# Crystals of space group Immm, calculated volume per atom and density

Listed below are 7 crystals of space group Immm with their volume per atom and density, as computed with PET-MAD-S 1.6 in UPET 0.3.1.

| crystal | volume per atom (Å³) | density (g/cm³) |
|---|---|---|
| Y2Al3N5 | 11.1 | 4.9 |
| ZrTi4N5 | 10.1 | 5.8 |
| CdPb2S3 | 24.5 | 7.0 |
| TaNb2CN2 | 11.0 | 10.2 |
| TaNb2N3 | 10.9 | 10.4 |
| TiTa2C3 | 10.8 | 11.4 |
| ZrTa2C3 | 11.7 | 11.6 |

- The density is highest for ZrTa2C3, at 11.6 g/cm³, and lowest for Y2Al3N5, at 4.9 g/cm³.
- No clear relation between the density and the volume per atom is apparent in the table.
- The relation used is density = 1.6605 × (mean atomic mass / volume per atom), where the mass is in u, the volume in Å³ and the density in g/cm³.